### Properties of films that contain selenium: mean nearest-neighbour distance, surface energy, minimum direct gap and electron affinity

This table collects calculated mean nearest-neighbour distance, surface energy, minimum direct gap and electron affinity for 6 films that contain selenium. All values come from PBE+D3 calculations carried out in CP2K.

| crystal | crystal structure | film | mean nearest-neighbour distance (Å) | surface energy (J/m²) | minimum direct gap (eV) | electron affinity (eV) |
|---|---|---|---|---|---|---|
| CaSe(001) | rock salt | 8.8 Å | 2.94 | 0.6 | 2.4 | 2.44 |
| Hg3SeS2(010) | Cm | 6.3 Å | 2.56 | 0.4 | 0.9 | 4.64 |
| CdHgSeS(11-20) | R3m | 8.6 Å | 2.55 | 0.4 | 1.1 | 4.60 |
| GaCuSe2(110) | I-42d | 8.1 Å | 2.39 | 0.6 | 1.0 | 4.01 |
| LaCuSeO(100) | P4/nmm | 8.1 Å | 2.35 | 1.0 | 1.4 | 2.16 |
| Zn3SeS2(11-20) | P3m1 | 5.8 Å | 2.31 | 0.7 | 2.3 | 3.46 |

- No crystal in the table exceeds the minimum direct gap of CaSe(001), which is 2.4 eV, and none falls below that of Hg3SeS2(010), which is 0.9 eV.
- The electron affinity and the minimum direct gap broadly move in opposite directions: where the former is larger, the latter is usually smaller.
- Compared with LaCuSeO(100), CaSe(001) has the larger electron affinity (2.44 eV against 2.16 eV) and yet the larger minimum direct gap (2.4 eV against 1.4 eV).